### A table of band gaps for crystals of space group C2

We calculated the band gaps of 12 crystals of space group C2 with PBEsol, using GPAW. The results are shown in the table below. The crystal structures used here were relaxed beforehand with a different method, PBE. The mean atomic mass is given for reference. It follows from the formula and is not something the calculations produce.

| crystal | mean atomic mass (u) | band gap (eV) |
|---|---|---|
| Al8Ag2PtRu | 61 | 0.0 |
| KNaGeAs2 | 57 | 0.6 |
| TiSi2CO8 | 20 | 3.6 |
| ScAlN2 | 25 | 0.9 |
| W2MoSi3Ge3 | 85 | 0.0 |
| AlGaN2O8 | 21 | 4.2 |
| HfSi2O6 | 37 | 5.0 |
| Al6Sb2AsP3 | 48 | 0.7 |
| LuB3O6 | 30 | 5.0 |
| GePb2O6 | 65 | 0.3 |
| Al8Cu2PtRu | 53 | 0.0 |
| In3Cu7 | 79 | 0.0 |

As a rule, crystals with a higher mean atomic mass have a smaller band gap, though the rule does not hold in every case. HfSi2O6 does not follow this pattern. Its mean atomic mass of 37 u is higher than the 20 u of TiSi2CO8, yet its band gap, 5.0 eV, is larger than that of TiSi2CO8 (3.6 eV). Let us look at one more case that does not follow the pattern. For GePb2O6 the mean atomic mass is 65 u and for Al8Cu2PtRu it is 53 u, so GePb2O6 has the higher mean atomic mass. Even so, its band gap of 0.3 eV is larger than the value of 0.0 eV for Al8Cu2PtRu. We can split the table into two groups. The 5 crystals that contain oxygen have an average band gap of 3.6 eV, and the other crystals average 0.3 eV.